### Calculated change in volume per atom, density of states near the Fermi level and distance to the site's neighbours of point defects in crystals that contain niobium

The table below lists the change in volume per atom, density of states near the Fermi level and distance to the site's neighbours of 13 point defects in crystals that contain niobium, as I calculated them with r2SCAN in VASP 6.6.1.

| crystal | crystal structure | defect | change in volume (%) | DOS within 0.4 eV of the Fermi level (states/eV per atom) | mean distance to neighbours (Å) |
|---|---|---|---|---|---|
| Nb2CN | R-3m | 12.5% Ti | −1.3 | 0.3 | 2.1870 |
| TaNbC2 | P4/mmm | 25% Ti | −1.0 | 0.3 | 2.2203 |
| TaNb3N4 | Cm | C-doped, cell of 24 atoms | 0.4 | 0.3 | 2.2288 |
| TiTaNb2C4 | P2/m | 12.5% Hf | 0.7 | 0.3 | 2.2537 |
| TiNbC2 | R-3m | Ta-doped, cell of 28 atoms | 0.7 | 0.3 | 2.2058 |
| Nb4V2C3 | C2/m | 25% W | 0.7 | 0.4 | 2.1223 |
| HfNbC2 | R-3m | Zr-doped, cell of 28 atoms | 1.1 | 0.3 | 2.3028 |
| Ti3Nb3Al2C4 | P3m1 | 11.1% Sc | 1.2 | 0.3 | 2.2309 |
| Nb2W2Mo | Cm | 16.7% Zr | 1.3 | 0.6 | 2.8394 |
| Ti2NbMoN4 | P-3m1 | Sb-doped, cell of 32 atoms | 2.5 | 0.5 | 2.3561 |
| NbCr2 | cubic Laves | Sb-doped, cell of 24 atoms | 2.7 | 0.9 | 2.6160 |
| Nb2WSi3C6 | P3m1 | Sn-doped, cell of 48 atoms | 4.3 | 0.3 | 2.3464 |
| Nb2Si3C5 | P3m1 | 16.7% Sb | 11.3 | 0.3 | 2.4161 |

The change in volume per atom ranges from −1.3 % for Nb2CN with 12.5% Ti to 11.3 % for Nb2Si3C5 with 16.7% Sb. Crystals with a larger distance to the site's neighbours mostly have a larger change in volume per atom as well. I note TaNbC2 with 25% Ti and Nb4V2C3 with 25% W as one departure from the rule. The distance to the site's neighbours of TaNbC2 with 25% Ti (2.2203 Å) is larger than that of Nb4V2C3 with 25% W (2.1223 Å), and still its change in volume per atom, −1.0 %, is smaller than 0.7 %. I find another exception in Nb2W2Mo with 16.7% Zr versus Sn-doped Nb2WSi3C6. The distance to the site's neighbours is larger for Nb2W2Mo with 16.7% Zr, 2.8394 Å against 2.3464 Å, but the change in volume per atom of Nb2W2Mo with 16.7% Zr (1.3 %) is smaller than that of Sn-doped Nb2WSi3C6 (4.3 %).